Calculations with LAK in VASP gave the minimum direct gap and ionisation energy shown here for 9 films that contain chlorine. The calculations used structures previously relaxed with PBEsol.

| crystal | crystal structure | film | minimum direct gap (eV) | ionisation energy (eV) |
|---|---|---|---|---|
| LiCl(001) | rock salt | 12.8 Å | 6.82 | 7.5 |
| CsHClF(010) | Ima2 | 10.3 Å | 5.55 | 7.1 |
| NaCl(110) | rock salt | 15.8 Å | 5.18 | 6.7 |
| LiAg2BrCl2(11-20) | P3m1 | 7.7 Å | 2.90 | 6.5 |
| RbCl(110) | CsCl type | 11.0 Å | 5.13 | 5.9 |
| Cs2BrCl(11-20) | R-3m | 5.0 Å | 4.82 | 5.9 |
| Mg2AsCl(11-20) | R3m | 8.7 Å | 1.47 | 5.5 |
| Li3ICl2(100) | I4/mmm | 7.8 Å | 3.71 | 5.4 |
| AgBi2S3Cl(010) | P2_1/m | 9.9 Å | 1.61 | 5.4 |

Of all entries, LiCl(001) has the largest minimum direct gap, 6.82 eV, and Mg2AsCl(11-20) the smallest minimum direct gap, 1.47 eV. Crystals with a higher ionisation energy tend to have a larger minimum direct gap. Against the trend, LiAg2BrCl2(11-20), although its ionisation energy (6.5 eV) is higher than that of RbCl(110) (5.9 eV), has a minimum direct gap of 2.90 eV, which is smaller than the 5.13 eV of RbCl(110).